### Maximum atomic spin moment and density of states near the Fermi level of point defects in crystals that contain carbon

Here we look at 9 point defects in crystals that contain carbon. Their maximum atomic spin moment and density of states near the Fermi level, given in the table, come from calculations with PBEsol carried out in SIESTA. The calculations were done on structures relaxed beforehand with a separate method, PBE.

```json
[
  {"crystal": "Ti4AlCdC2", "crystal structure": "P-6m2", "defect": "Fe-doped, cell of 32 atoms", "max. spin moment of an atom (μB)": 2.72, "DOS within 0.4 eV of the Fermi level (states/eV per atom)": 0.67},
  {"crystal": "NbCrC2", "crystal structure": "R-3m", "defect": "C vacancy, cell of 27 atoms", "max. spin moment of an atom (μB)": 1.68, "DOS within 0.4 eV of the Fermi level (states/eV per atom)": 0.57},
  {"crystal": "ZrWC", "crystal structure": "P3m1", "defect": "Mn-doped, cell of 27 atoms", "max. spin moment of an atom (μB)": 2.52, "DOS within 0.4 eV of the Fermi level (states/eV per atom)": 0.52},
  {"crystal": "VSiC2", "crystal structure": "P3m1", "defect": "5.56% P", "max. spin moment of an atom (μB)": 0.00, "DOS within 0.4 eV of the Fermi level (states/eV per atom)": 0.49},
  {"crystal": "Ti4VCN4", "crystal structure": "R3m", "defect": "8.33% O", "max. spin moment of an atom (μB)": 0.58, "DOS within 0.4 eV of the Fermi level (states/eV per atom)": 0.48},
  {"crystal": "Ti3Al2W3C4", "crystal structure": "P-3m1", "defect": "16.7% Fe", "max. spin moment of an atom (μB)": 2.76, "DOS within 0.4 eV of the Fermi level (states/eV per atom)": 0.40},
  {"crystal": "TaSiC2", "crystal structure": "P6_3mc", "defect": "Cr-doped, cell of 32 atoms", "max. spin moment of an atom (μB)": 1.96, "DOS within 0.4 eV of the Fermi level (states/eV per atom)": 0.35},
  {"crystal": "ZrTaC2", "crystal structure": "P4/mmm", "defect": "Mn-doped, cell of 32 atoms", "max. spin moment of an atom (μB)": 3.08, "DOS within 0.4 eV of the Fermi level (states/eV per atom)": 0.30},
  {"crystal": "LiBC5", "crystal structure": "Amm2", "defect": "16.7% Ni", "max. spin moment of an atom (μB)": 0.41, "DOS within 0.4 eV of the Fermi level (states/eV per atom)": 0.08}
]
```

The maximum atomic spin moment ranges from 0.00 μB for VSiC2 with 5.56% P up to 3.08 μB for Mn-doped ZrTaC2. If we compare the density of states near the Fermi level with the maximum atomic spin moment, no clear pattern emerges from these crystals.